# Elastic constant C13 and estimated Vickers hardness across crystals that contain aluminium, computed values

The table below lists the elastic constant C13 and estimated Vickers hardness of 8 crystals that contain aluminium, all calculated with SevenNet-0 in SevenNet 0.13.0.

```
crystal              C13 (GPa)  estimated Vickers hardness (GPa)
GaAlAs2 (R3m)            38.19                               4.5
AlIn2SbAs2 (P3m1)        33.43                               2.4
Al5SbAs2P2 (R3m)         43.85                               4.7
Al2AsP (P-4m2)           66.41                               5.4
Al3SbAs2 (I-4m2)         48.53                               3.8
Al2PN (R3m)              81.88                               5.4
Al2Ga4As3P3 (P-4m2)      57.18                               4.8
Al2SbAs (P-4m2)          46.28                               3.3
```

Al2PN has the highest elastic constant C13 in the table, at 81.88 GPa, and AlIn2SbAs2 has the lowest elastic constant C13, at 33.43 GPa. If you compare two crystals from the table, the one with the higher elastic constant C13 usually also has the higher estimated Vickers hardness. Compare Al3SbAs2 with Al5SbAs2P2. Although Al3SbAs2 has a higher elastic constant C13 (48.53 GPa versus 43.85 GPa), its estimated Vickers hardness is lower (3.8 GPa versus 4.7 GPa). The 4 crystals that contain phosphorus have a mean elastic constant C13 of 62.33 GPa, the others one of 41.61 GPa.